### Calculated values for crystals that contain silicon, Debye temperature, Fermi velocity, maximum zone-centre phonon frequency without LO shift and band gap

For 11 crystals that contain silicon we calculated the Debye temperature, Fermi velocity, maximum zone-centre phonon frequency without LO shift and band gap with PBE, using the unnamed code. The results are collected in the table below.

\begin{tabular}{lrrrrr}
\hline
crystal & structure & elastic Debye temperature (K) & mean Fermi velocity (×10⁵ m/s) & max. phonon at Γ, no LO shift (cm⁻¹) & band gap (eV) \\
\hline
MnAlNiSi & F-43m & 557.2 & 2.6 & 348.11 & 0.000 \\
TiTaSi2 & Pmmm & 411.7 & 5.0 & 387.76 & 0.000 \\
CrCo2Si & Heusler & 538.2 & 2.0 & 303.57 & 0.000 \\
Ta2SiC & P4/mmm & 429.1 & 6.7 & 482.25 & 0.000 \\
TiWSi2 & P-6m2 & 431.1 & 4.4 & 412.23 & 0.000 \\
MoSiC2 & P3m1 & 643.8 & 3.7 & 759.65 & 0.000 \\
TaSiC2 & P-4m2 & 406.5 & 4.1 & 693.35 & 0.000 \\
CaZrSi2 & Amm2 & 482.1 & 4.1 & 375.20 & 0.000 \\
V2SiC & P4/mmm & 616.0 & 3.6 & 539.06 & 0.000 \\
Pd2SiGe & P4/mmm & 217.7 & 7.6 & 174.86 & 0.000 \\
TiNbSi2 & Pmmm & 462.7 & 4.5 & 388.59 & 0.000 \\
\hline
\end{tabular}

Sorting by Fermi velocity and by Debye temperature gives broadly opposite orders, since crystals with a higher Fermi velocity tend to have a lower Debye temperature. When MoSiC2 and CrCo2Si are compared, the tendency is reversed: MoSiC2 has the higher Fermi velocity, 3.7 ×10⁵ m/s against 2.0 ×10⁵ m/s, yet its Debye temperature is higher, 643.8 K against 538.2 K.

TiNbSi2 and TaSiC2 form a further exception. TiNbSi2 has 4.5 ×10⁵ m/s for its Fermi velocity and TaSiC2 has 4.1 ×10⁵ m/s, so the Fermi velocity of TiNbSi2 is higher. Even so, TiNbSi2 has a Debye temperature of 462.7 K, which is higher than the 406.5 K of TaSiC2. Of the crystals listed, MoSiC2 has the highest Debye temperature (643.8 K) and Pd2SiGe has the lowest Debye temperature (217.7 K).

As a rule, PBE underestimates band gaps compared with measurement.